This page gathers maximum atomic spin moment, distance to the site's neighbours, substitution energy and maximum gap near the Fermi level for 9 point defects in crystals that contain calcium. None of these numbers are measured. They come from HSE06 calculations run in the unnamed plane-wave code.

```
crystal	crystal structure	defect	max. spin moment of an atom (μB)	mean distance to neighbours (Å)	substitution energy (eV)	max. gap near the Fermi level (eV)
Ca2Ta2O7	Fd-3m	P-doped, cell of 44 atoms	0.5	2.3814	8.3	1.23
Ca2SnO4	Pbam	P-doped, cell of 28 atoms	0.5	2.6049	6.1	1.37
Ca2Ga2O5	Ima2	P-doped, cell of 36 atoms	0.4	2.3410	6.9	1.81
SrCa4O5	C2/m	P-doped, cell of 30 atoms	0.6	2.6976	7.1	2.06
CaAl2O4	P2_1/m	Pb-doped, cell of 28 atoms	0.2	2.2381	8.5	2.07
CaV2O5	Pmmn	S-doped, cell of 32 atoms	0.9	2.0652	3.2	2.68
Ca2Sn3O8	C2/m	Ga-doped, cell of 26 atoms	0.2	1.9933	2.2	3.42
CaF2	fluorite	Cr-doped, cell of 24 atoms	3.5	2.3185	4.5	4.37
Ca2SiO4	I4/mmm	H-doped, cell of 35 atoms	0.1	1.8431	6.9	4.84
```

H-doped Ca2SiO4 comes out on top in maximum gap near the Fermi level, at 4.84 eV, while P-doped Ca2Ta2O7 sits at the bottom with 1.23 eV. On the whole, a larger maximum gap near the Fermi level goes with a smaller distance to the site's neighbours in this table. Expect some exceptions. Compare P-doped SrCa4O5 with P-doped Ca2Ta2O7: P-doped SrCa4O5 has a larger maximum gap near the Fermi level (2.06 eV versus 1.23 eV), and still its distance to the site's neighbours of 2.6976 Å is larger than the 2.3814 Å of P-doped Ca2Ta2O7.